### Elastic constant C11 and elastic constant C44 across a set of crystals of three elements

Here we look at 10 crystals of three elements. For each one, the elastic constant C11 and elastic constant C44 were computed with PET-MAD-S 1.6, using UPET, and the results are collected in the table.

\begin{tabular}{lrrr}
\hline
crystal & structure & C11 (GPa) & C44 (GPa) \\
\hline
Al4CuPt & R-3m & 168.5 & 47.0 \\
Ga3InN4 & Pm-3m & 344.1 & 185.3 \\
Pb2SeS & R-3m & 83.8 & 39.2 \\
CaPb2Sb2 & P-3m1 & 45.9 & 14.8 \\
W2MoN3 & P3m1 & 322.3 & 38.1 \\
ZrSiSe & P4/nmm & 202.1 & 86.6 \\
TiMoC & P31m & 338.6 & 109.3 \\
Mg3Hg2S5 & I-4m2 & 85.2 & 26.9 \\
AlCu2Au & F-43m & 133.6 & 78.7 \\
AlCuRu & half-Heusler & 160.1 & 7.3 \\
\hline
\end{tabular}

As a rough rule, crystals with a higher elastic constant C11 also tend to have a higher elastic constant C44. Not every pair follows this rule. W2MoN3 has a higher elastic constant C11 than AlCu2Au (322.3 GPa against 133.6 GPa), yet its elastic constant C44 is lower: 38.1 GPa against 78.7 GPa.

Judging by elastic constant C11 alone, you might expect the trend to hold for AlCuRu and Pb2SeS, since AlCuRu has the higher elastic constant C11 (160.1 GPa against 83.8 GPa). It does not hold here either: the elastic constant C44 of AlCuRu, 7.3 GPa, is lower than the 39.2 GPa found for Pb2SeS. Even with nearly equal elastic constant C11, at 344.1 GPa for Ga3InN4 and 338.6 GPa for TiMoC, the two crystals differ clearly in elastic constant C44, which is 185.3 GPa and 109.3 GPa.